**Films with (110) faces, calculated mean nearest-neighbour distance, surface energy and band gap**

For 6 films with (110) faces, we calculated the mean nearest-neighbour distance, surface energy and band gap with PBE+D3(BJ), using VASP. The results are collected in the table below.

```
crystal    crystal structure    film  mean nearest-neighbour distance (Å)  surface energy (J/m²)  band gap (eV)
GaAs(110)        zinc blende   6.0 Å                                2.460                    0.9          0.243
ZnS(110)         zinc blende   7.6 Å                                2.283                    0.7          2.482
AlN(110)           rock salt   5.7 Å                                1.910                    3.7          0.761
AlSb(110)        zinc blende  19.5 Å                                2.661                    0.8          0.607
ZnTe(110)        zinc blende  10.9 Å                                2.610                    0.5          1.713
LiCl(110)          rock salt  10.7 Å                                2.411                    0.5          5.149
```

- At the top of the range in band gap sits LiCl(110) with 5.149 eV, and at the bottom GaAs(110) with 0.243 eV.
- As a rule, the surface energy tends to be lower where the band gap is larger.
- Compare ZnS(110) and ZnTe(110): ZnS(110) has a larger band gap, 2.482 eV against 1.713 eV, and still its surface energy of 0.7 J/m² is higher than the 0.5 J/m² of ZnTe(110).